# Calculated band gap, volume per atom and density for crystals that contain germanium

Below you will find band gap, volume per atom and density of 7 crystals that contain germanium. The numbers come from LAK calculations run in VASP 6.6.1. Mean atomic mass is listed for reference only. It comes from the formula, not from the calculations.

```
crystal             band gap (eV)  volume per atom (Å³)  mean atomic mass (u)  density (g/cm³)
Zr2SiGeO8 (C2/m)              2.0                10.914                 34.26             5.21
HfSiGeSnO8 (Imm2)             3.3                10.597                 43.83             6.87
Si2GeSnC2 (Imm2)              0.0                15.500                 45.26             4.85
Si5GeSn2 (Cmm2)               0.7                24.513                 56.31             3.81
HfGeN2 (P4/mmm)               0.0                12.029                 69.78             9.63
NiPd2PtGe2 (P-4m2)            0.0                15.483                101.98            10.94
Ta2SiGe (Pmmm)                0.0                16.586                115.65            11.58
```

The highest density in the table belongs to Ta2SiGe, at 11.58 g/cm³, and the lowest to Si5GeSn2, at 3.81 g/cm³. Sorting by mean atomic mass mostly sorts by density as well: crystals with a higher mean atomic mass generally show a higher density.

The trend breaks for Si5GeSn2 and Zr2SiGeO8. With 56.31 u against 34.26 u, the mean atomic mass of Si5GeSn2 is higher, while its density of 3.81 g/cm³ is lower than the 5.21 g/cm³ of Zr2SiGeO8. Even with heavier atoms, Si5GeSn2 comes out less dense than Zr2SiGeO8. That is down to volume per atom: 24.513 Å³ for Si5GeSn2 versus 10.914 Å³ for Zr2SiGeO8. Taking the 3 crystals that contain tin as one group, their mean density is 5.18 g/cm³, while the rest of the table averages 9.34 g/cm³.